### Work function and density of states near the Fermi level of films with (100) faces

For 13 films with (100) faces, the table gives the work function and density of states near the Fermi level as calculated with PBE in SIESTA. Structures come from an earlier relaxation with PBEsol.

```
crystal,crystal structure,film,work function (eV),DOS within 0.2 eV of the Fermi level (states/eV per atom)
Cu5Au2(100),C2/m,8.7 Å,4.7,0.3
PdPtSi2(100),Pmn2_1,7.1 Å,4.7,0.4
Ag2GeO3(100),Pmmn,4.6 Å,5.2,0.5
PtBi2(100),I4/mmm,6.8 Å,4.2,0.6
Ni2Cu5(100),C2/m,8.2 Å,4.4,0.7
GaCoAgSb(100),Pmn2_1,9.4 Å,4.2,0.7
RuMoGe2(100),P2_1,14.7 Å,4.4,0.7
WMoSi4(100),C2/m,4.0 Å,4.6,0.8
FeMoSi2(100),P2_1,9.3 Å,3.6,0.8
ZrTaN(100),P4/nmm,7.7 Å,3.3,0.8
FeCo(100),Cmmm,8.3 Å,3.7,1.0
ZrCo2Si2(100),I4/mmm,5.6 Å,4.2,1.0
NbWMo(100),Fmm2,4.8 Å,3.4,1.4
```

The highest density of states near the Fermi level belongs to NbWMo(100) at 1.4 states/eV per atom, the lowest density of states near the Fermi level to Cu5Au2(100) at 0.3 states/eV per atom. In most cases, a crystal with a larger work function has a lower density of states near the Fermi level. WMoSi4(100) and PtBi2(100) are an exception. With 4.6 eV against 4.2 eV, WMoSi4(100) has the larger work function, yet its density of states near the Fermi level of 0.8 states/eV per atom is higher than the 0.6 states/eV per atom of PtBi2(100). Of the crystals, 4 contain molybdenum. Their mean density of states near the Fermi level is 0.9 states/eV per atom, against 0.7 states/eV per atom for the others.